Lattice parameter c, shear modulus, density and bulk modulus of crystals of the NiAs type that contain tellurium

Below are lattice parameter c, shear modulus, density and bulk modulus for 6 crystals of the NiAs type that contain tellurium. Every value is a calculated result. The calculations used PET-OMat-S and were run in UPET 0.3.1.

```
crystal  c (Å)  shear modulus (GPa)  density (g/cm³)  bulk modulus (GPa)
InTe     7.566                 16.9             6.38                40.5
MgTe     6.887                 21.7             4.73                46.4
SmTe     7.710                 23.1             7.30                58.1
ScTe     6.813                 31.5             5.51                64.6
NiTe     5.295                 33.5             8.40                92.9
ZrTe     7.982                 60.8             7.55                97.0
```

In this table, a higher bulk modulus tends to go with a higher density. The tendency has exceptions. Compare MgTe with InTe. The bulk modulus is 46.4 GPa for MgTe and 40.5 GPa for InTe, so it is higher for MgTe. The density is 4.73 g/cm³ for MgTe and 6.38 g/cm³ for InTe, which is lower for MgTe.